### Table of Debye temperature and Young's modulus for crystals of space group Cm

The table lists the Debye temperature and Young's modulus of 10 crystals of space group Cm, as calculated with PBEsol in GPAW. The mean atomic mass is not a calculated result but follows from the formula.

```
crystal         elastic Debye temperature (K)  Young's modulus (GPa)  mean atomic mass (u)
Si2GeO6                                 828.4                    317                 24.98
WMo2C3                                  746.6                    657                 68.63
Al2InAsP2                               378.4                     99                 50.94
Al2GaAs3                                359.7                    101                 58.08
Al2InSbP2                               339.1                     90                 58.75
AlGa3SbAs3                              315.1                     95                 72.83
Al2InBiP2                               293.6                     83                 73.29
MgZn2Al3Sb3Te3                          242.7                     61                 82.01
GaIn3Sb2As2                             226.7                     65                100.94
Cd5HgTe3Se3                             162.4                     39                115.20
```

The highest Young's modulus in the table is found for WMo2C3 (657 GPa), the lowest for Cd5HgTe3Se3 (39 GPa). Crystals with a higher Young's modulus tend to have a higher Debye temperature as well. WMo2C3 and Si2GeO6 go against this. Although the Young's modulus of WMo2C3 (657 GPa) is higher than that of Si2GeO6 (317 GPa), a lower Debye temperature is obtained for WMo2C3: 746.6 K against 828.4 K. Averaged over the 6 crystals that contain aluminium, the Young's modulus is 88 GPa. For the remaining crystals, the average is 270 GPa. The Young's modulus decreases at every step down the group in the series Al2InAsP2 99 GPa, Al2InSbP2 90 GPa, Al2InBiP2 83 GPa.